The table below lists the Young's modulus, Poisson's ratio, lattice parameter a and lattice parameter b of 6 crystals of space group P1 that contain chlorine, all calculated with PET-OMat-S+D3(BJ) in UPET.

| crystal | Young's modulus (GPa) | Poisson's ratio | a (Å) | b (Å) |
|---|---|---|---|---|
| Rb2Au2I3Cl3 | 9 | 0.3600 | 7.31 | 7.4094 |
| Mg2Zn2Br3Cl5 | 31 | 0.2793 | 6.36 | 7.3038 |
| Rb2Au2ICl5 | 14 | 0.3394 | 7.07 | 7.1113 |
| YTaBr7Cl | 13 | 0.3049 | 6.50 | 6.5433 |
| YTaBr5Cl3 | 12 | 0.3112 | 6.47 | 6.4993 |
| YTaBr2Cl6 | 13 | 0.3115 | 6.33 | 6.3677 |

Among these crystals, Rb2Au2I3Cl3 has the largest lattice parameter a, at 7.31 Å, while YTaBr2Cl6 has the smallest lattice parameter a, at 6.33 Å. Sorting the table by lattice parameter a shows that the lattice parameter b mostly increases along with it, in the sense that a larger lattice parameter a tends to go with a larger lattice parameter b. Not every crystal fits, though. YTaBr7Cl has a lattice parameter a of 6.50 Å against 6.36 Å for Mg2Zn2Br3Cl5, but its lattice parameter b, at 6.5433 Å, is smaller than the 7.3038 Å of Mg2Zn2Br3Cl5. The mean lattice parameter a is 6.43 Å among the 3 crystals that contain tantalum and 6.91 Å among the rest.

Not every crystal here is known to be makeable. Calculations of this kind can't settle that, and some exist only on paper.